## The calculated transverse speed of sound and Poisson's ratio of a set of crystals of two elements

The table brings together 10 crystals of two elements and their transverse speed of sound and Poisson's ratio, every figure the result of a calculation with GAM, run in VASP.

| crystal | transverse speed of sound (km/s) | Poisson's ratio |
|---|---|---|
| CO2 (I-42d) | 6.54 | 0.161 |
| ScP (rock salt) | 4.24 | 0.227 |
| TiP (rock salt) | 4.17 | 0.251 |
| CrIr (P4/mmm) | 3.55 | 0.220 |
| VIr (P4/mmm) | 3.12 | 0.267 |
| GaP (rock salt) | 2.54 | 0.309 |
| GeO2 (I-42d) | 2.43 | 0.229 |
| Sc2Se3 (C2/m) | 2.36 | 0.291 |
| HfIr (P4/mmm) | 2.06 | 0.331 |
| SnO2 (I-42d) | 1.46 | 0.310 |

Where the transverse speed of sound is higher, the Poisson's ratio is usually lower. The comparison of VIr with GeO2 goes against the trend. With 3.12 km/s to 2.43 km/s, VIr has the higher transverse speed of sound, but with 0.267 to 0.229, its Poisson's ratio is the higher of the two. For transverse speed of sound, CO2 sits at the upper end of the table with 6.54 km/s and SnO2 at the lower end with 1.46 km/s.